Listed here are 7 arsenic-doped crystals that contain germanium with their distance to the site's neighbours, substitution energy and density of states near the Fermi level. The values come from calculations with LDA, run in CP2K 2026.2.

```
crystal   crystal structure                      defect  mean distance to neighbours (Å)  substitution energy (eV)  DOS within 0.4 eV of the Fermi level (states/eV per atom)
Ge                  diamond  As-doped, cell of 32 atoms                           2.4823                       0.7                                                        0.2
SiGeSn2                P3m1  As-doped, cell of 32 atoms                           2.6645                       0.1                                                        0.2
Si3GeC2               I-4m2  As-doped, cell of 30 atoms                           2.2980                       0.1                                                        0.2
SiGe2Pb               P-4m2  As-doped, cell of 32 atoms                           2.5754                       0.3                                                        0.1
GeSn                   Imm2  As-doped, cell of 30 atoms                           2.6048                       0.2                                                        0.1
Si2Ge5Sn               P3m1  As-doped, cell of 32 atoms                           2.4862                       0.3                                                        0.1
Ge4Sn                   R3m  As-doped, cell of 30 atoms                           2.4726                       0.3                                                        0.1
```

Sorting the table by substitution energy does not bring the distances to the site's neighbours into any clear order. As-doped SiGeSn2 shows the largest distance to the site's neighbours in the table (2.6645 Å), while As-doped Si3GeC2 shows the smallest (2.2980 Å).